# Computed formation energy, density and mean nearest-neighbour distance of crystals that contain lithium

This table gives calculated values of the formation energy, density and mean nearest-neighbour distance for 13 crystals that contain lithium. The calculations used SevenNet-0 and were carried out in SevenNet 0.13.0. The column for mean atomic mass is derived from the composition of each crystal rather than from the calculations.

| crystal | structure | formation energy (eV/atom) | mean atomic mass (u) | density (g/cm³) | mean nearest-neighbour distance (Å) |
|---|---|---|---|---|---|
| LiAl3 | Cu3Au type | -0.11 | 22 | 2.24 | 2.846 |
| LiH | rock salt | -0.41 | 4 | 0.82 | 2.003 |
| LiAu | CsCl type | -0.52 | 102 | 10.97 | 2.716 |
| NaLiCl2O8 | Amm2 | -0.58 | 19 | 2.32 | 1.597 |
| LiScTe2 | R3m | -1.01 | 77 | 3.74 | 2.746 |
| LiScN2O7 | C2 | -1.02 | 17 | 2.85 | 1.477 |
| LiY3TeSeS3 | P-6 | -1.43 | 64 | 2.83 | 2.547 |
| Li6AsPO8 | P23 | -2.08 | 17 | 2.75 | 1.800 |
| Li2TaNbO6 | P4/mmm | -2.47 | 38 | 5.06 | 2.140 |
| CsLiTa2O6 | P4/mmm | -2.49 | 60 | 7.45 | 2.190 |
| KLiTa2O6 | R3 | -2.67 | 50 | 6.55 | 2.027 |
| LiAlSi2O6 | C2/c | -2.81 | 19 | 3.07 | 1.696 |
| LiLaF4 | P-6m2 | -3.46 | 37 | 4.85 | 2.375 |

Of all the entries, LiAl3 shows the largest mean nearest-neighbour distance (2.846 Å), while LiScN2O7 shows the smallest mean nearest-neighbour distance (1.477 Å). Crystals with a larger mean nearest-neighbour distance generally have a higher mean atomic mass as well, although the relation is not strict. LiAl3 and CsLiTa2O6 do not follow the tendency. The mean nearest-neighbour distance is 2.846 Å for LiAl3 and 2.190 Å for CsLiTa2O6, so larger for LiAl3, while the mean atomic mass of LiAl3 (22 u) is lower than that of CsLiTa2O6 (60 u). With mean nearest-neighbour distances of 2.003 Å and 2.027 Å, LiH and KLiTa2O6 are nearly alike in this respect. Their mean atomic masses, however, are 4 u and 50 u respectively.